For 11 films that contain titanium, the work function and density of states near the Fermi level were calculated with HISS using the unnamed code. The results are given below. All structures were relaxed with r2SCAN before these calculations.

```json
[
  {"crystal": "TiTa4Mo5(110)", "crystal structure": "P4/mmm", "film": "9.0 Å", "work function (eV)": 4.86, "DOS within 0.2 eV of the Fermi level (states/eV per atom)": 0.61},
  {"crystal": "TiAl5Ru6(010)", "crystal structure": "Cmmm", "film": "19.0 Å", "work function (eV)": 4.78, "DOS within 0.2 eV of the Fermi level (states/eV per atom)": 0.43},
  {"crystal": "TiAlCu2(110)", "crystal structure": "Heusler", "film": "6.3 Å", "work function (eV)": 4.66, "DOS within 0.2 eV of the Fermi level (states/eV per atom)": 0.52},
  {"crystal": "TiRu2Si(110)", "crystal structure": "Heusler", "film": "6.3 Å", "work function (eV)": 4.37, "DOS within 0.2 eV of the Fermi level (states/eV per atom)": 0.30},
  {"crystal": "Ti2TaBi(110)", "crystal structure": "P4/mmm", "film": "9.8 Å", "work function (eV)": 4.28, "DOS within 0.2 eV of the Fermi level (states/eV per atom)": 0.43},
  {"crystal": "Ti5AlSb2(101)", "crystal structure": "I4/mcm", "film": "4.6 Å", "work function (eV)": 4.06, "DOS within 0.2 eV of the Fermi level (states/eV per atom)": 0.59},
  {"crystal": "TiMo8(100)", "crystal structure": "I4/mmm", "film": "9.4 Å", "work function (eV)": 4.03, "DOS within 0.2 eV of the Fermi level (states/eV per atom)": 0.49},
  {"crystal": "Zr3Ti3SiGe2(10-10)", "crystal structure": "P-62m", "film": "12.1 Å", "work function (eV)": 3.47, "DOS within 0.2 eV of the Fermi level (states/eV per atom)": 0.48},
  {"crystal": "Ti3Sn(10-11)", "crystal structure": "P6_3/mmc", "film": "10.3 Å", "work function (eV)": 3.45, "DOS within 0.2 eV of the Fermi level (states/eV per atom)": 0.64},
  {"crystal": "Ti4CO(110)", "crystal structure": "I4_1md", "film": "9.9 Å", "work function (eV)": 3.24, "DOS within 0.2 eV of the Fermi level (states/eV per atom)": 0.42},
  {"crystal": "LaTiO3(100)", "crystal structure": "Pnma", "film": "11.2 Å", "work function (eV)": 3.01, "DOS within 0.2 eV of the Fermi level (states/eV per atom)": 0.31}
]
```

At 4.86 eV, the work function of TiTa4Mo5(110) is the largest in the set. That of LaTiO3(100), 3.01 eV, is the smallest. Sorting by the work function does not bring the density of states near the Fermi level into any recognizable order.